Table of Fermi velocity, product of resistivity and mean free path, Drude plasma energy and transverse speed of sound for crystals of space group R3m

For 7 crystals of space group R3m we give the Fermi velocity, product of resistivity and mean free path, Drude plasma energy and transverse speed of sound. All values were computed with PBEsol using the unnamed code.

```
crystal  mean Fermi velocity (×10⁵ m/s)  resistivity × mean free path (×10⁻¹⁶ Ω m²)  Drude plasma energy (eV)  transverse speed of sound (km/s)
Ta2AlC                            5.636                                      13.194                       5.0                               3.3
InAuTe2                           4.516                                      63.972                       1.9                               1.3
TiNbN2                            4.176                                       9.853                       4.9                               3.4
HfNbC                             3.890                                      10.715                       4.6                               2.2
ZrNbC                             3.822                                      10.918                       4.5                               2.5
WMoGe                             3.414                                      14.397                       3.8                               2.0
ZrVC                              3.072                                       9.101                       4.4                               3.1
```

There is a general tendency for the transverse speed of sound to increase with the Drude plasma energy. The tendency does not hold for HfNbC and ZrVC. Although HfNbC has the higher Drude plasma energy of the two (4.6 eV, 4.4 eV), its transverse speed of sound of 2.2 km/s is lower than the 3.1 km/s of ZrVC. The extremes of transverse speed of sound are TiNbN2 with 3.4 km/s and InAuTe2 with 1.3 km/s.